Table of lattice parameter b and lattice parameter a for crystals of space group P1 that contain oxygen

I ran PET-OMAD-S calculations in UPET on 8 crystals of space group P1 that contain oxygen to get their lattice parameter b and lattice parameter a. The table gives the results.

| crystal | b (Å) | a (Å) |
|---|---|---|
| Ba3SrMo4O16 | 7.3654 | 5.5303 |
| Ge3Se4O2 | 5.9452 | 5.9105 |
| Sr3CaZn2W2O12 | 5.6039 | 5.5510 |
| SrCa3Zn2W2O12 | 5.6010 | 5.4439 |
| Ga3In5O12 | 5.4219 | 5.3074 |
| TaNbV2O10 | 5.4155 | 5.4157 |
| Zr3HfO8 | 5.0651 | 5.0352 |
| ZrHfTi2O8 | 5.0286 | 4.9529 |

There is a tendency for the lattice parameter a to be larger in crystals whose lattice parameter b is larger, but it does not hold for every pair. An exception I find is Ba3SrMo4O16, whose lattice parameter b (7.3654 Å) is larger than that of Ge3Se4O2 (5.9452 Å) while its lattice parameter a (5.5303 Å) is smaller than that of Ge3Se4O2 (5.9105 Å). Ge3Se4O2 has the largest lattice parameter a in the table, 5.9105 Å, and ZrHfTi2O8 the smallest, 4.9529 Å.